Calculated Debye temperature, mean nearest-neighbour distance, shear modulus and Poisson's ratio of crystals of space group Cm

Listed: Debye temperature, mean nearest-neighbour distance, shear modulus and Poisson's ratio of 7 crystals of space group Cm. All values were calculated with PET-MAD-S 1.6 in UPET 0.3.1.

| crystal | elastic Debye temperature (K) | mean nearest-neighbour distance (Å) | shear modulus (GPa) | Poisson's ratio |
|---|---|---|---|---|
| Cd3Hg2Te4S | 147 | 2.725 | 12.75 | 0.357 |
| Mg2SeS | 300 | 2.484 | 18.33 | 0.343 |
| TaNb2W3C5 | 481 | 2.166 | 137.67 | 0.284 |
| Ga2In2Sb2AsP | 246 | 2.544 | 26.97 | 0.280 |
| Al4In2SbAs3P2 | 324 | 2.456 | 33.84 | 0.272 |
| Al2GaPN2 | 670 | 1.986 | 87.37 | 0.259 |
| TaNb3Bi2As2 | 330 | 2.676 | 78.29 | 0.255 |

Of all entries, the shear modulus is highest for TaNb2W3C5, at 137.67 GPa, and lowest for Cd3Hg2Te4S, at 12.75 GPa. A tendency is seen for the Debye temperature to be higher in crystals whose shear modulus is higher. TaNb2W3C5 and Al2GaPN2 run against this. TaNb2W3C5 has the higher shear modulus (137.67 GPa against 87.37 GPa), but its Debye temperature, 481 K, is lower than the 670 K of Al2GaPN2.